Here I have collected degree of spin polarisation near the Fermi level and mean nearest-neighbour distance for 7 crystals of space group P4/mmm that contain nitrogen. All values were calculated with PBEsol, using Quantum ESPRESSO 7.5.

| crystal | degree of spin polarisation (%) | mean nearest-neighbour distance (Å) |
|---|---|---|
| TaCrN2 | 7 | 2.11 |
| TaVN2 | 18 | 2.12 |
| Hf3VN4 | 25 | 2.15 |
| Mn3NiN | 49 | 2.00 |
| SrCoNO2 | 37 | 2.01 |
| TaVCN | 18 | 2.12 |
| GaCo6PdN2 | 59 | 2.00 |

In most pairs of crystals, the one with the larger mean nearest-neighbour distance has the lower degree of spin polarisation near the Fermi level. Hf3VN4 and TaCrN2 go against this tendency. Hf3VN4 has the larger mean nearest-neighbour distance (2.15 Å against 2.11 Å), yet its degree of spin polarisation near the Fermi level is higher (25 % against 7 %).